## Crystals of space group P-6m2 that contain nickel: formation energy and maximum atomic spin moment

Listed below are 20 crystals of space group P-6m2 that contain nickel with their formation energy and maximum atomic spin moment, as obtained from PBE calculations in VASP 6.6.1.

```
crystal        formation energy (eV/atom)  max. spin moment of an atom (μB)
Ba4In13Ni9                          -0.22                              0.00
Y4Ni16B3C                           -0.43                              0.00
AlGa3Ni6Au6                         -0.10                              0.00
CaNi6As4                            -0.42                              0.00
Sr4Ni3Au6Hg13                       -0.23                              0.00
Ta4Ni9Pt3                           -0.36                              0.00
CoNiSeS                             -0.21                              0.22
NiCuS2                              -0.17                              0.22
TiNi6SiGe5                          -0.37                              0.38
NiCu2Se3                            -0.10                              0.42
Ta4Fe3Ni9                           -0.27                              0.59
In2CoNiCu2                           0.11                              0.65
CoNi2Cu                              0.02                              1.74
Al5Co3Ni2                            0.05                              1.80
CoNi2Pd                              0.06                              1.81
Co2NiPd                              0.09                              1.83
CoNiPd                               0.10                              1.95
FeNiIr2                             -0.02                              2.10
FeCo2Ni                              0.04                              2.44
Ta3CrFe3Ni9                         -0.18                              2.49
```

The maximum atomic spin moment and the formation energy largely increase together: the higher the formation energy, the larger the maximum atomic spin moment in most cases. An exception to this tendency is In2CoNiCu2: its formation energy is higher than that of Ta3CrFe3Ni9 (0.11 eV/atom against -0.18 eV/atom), yet its maximum atomic spin moment is smaller (0.65 μB against 2.49 μB). The average maximum atomic spin moment differs between the 4 crystals that contain iron (1.91 μB) and the rest of the table (0.69 μB).